Crystals that contain sulfur: mean nearest-neighbour distance, band gap and maximum zone-centre phonon frequency without LO shift

This record gives calculated mean nearest-neighbour distance, band gap and maximum zone-centre phonon frequency without LO shift for 11 crystals that contain sulfur. The calculations were run in VASP with PBE.

```
crystal    structure  mean nearest-neighbour distance (Å)  band gap (eV)  max. phonon at Γ, no LO shift (cm⁻¹)
SnS2            Pa-3                                2.614           0.00                                   296
CsNaS         P4/nmm                                3.124           2.42                                   206
ZnCd2SeS2       Imm2                                2.498           0.89                                   282
ZnCd3SeS3        R3m                                2.467           1.00                                   271
Hf3PtS8         R-3m                                2.487           0.51                                   329
TiPbSO2         P4mm                                2.157           1.09                                   444
WS3           P6/mmm                                2.346           0.00                                   446
CdZnS2        Pmn2_1                                2.408           1.39                                   306
BeS        NiAs type                                2.313           1.45                                   584
CuAgS           Cmcm                                2.330           0.25                                   304
PtS2           Fd-3m                                2.401           1.32                                   340
```

Across these crystals, the band gap gave no useful indication of the mean nearest-neighbour distance.

It was taken into account that PBE usually gives band gaps below the measured values.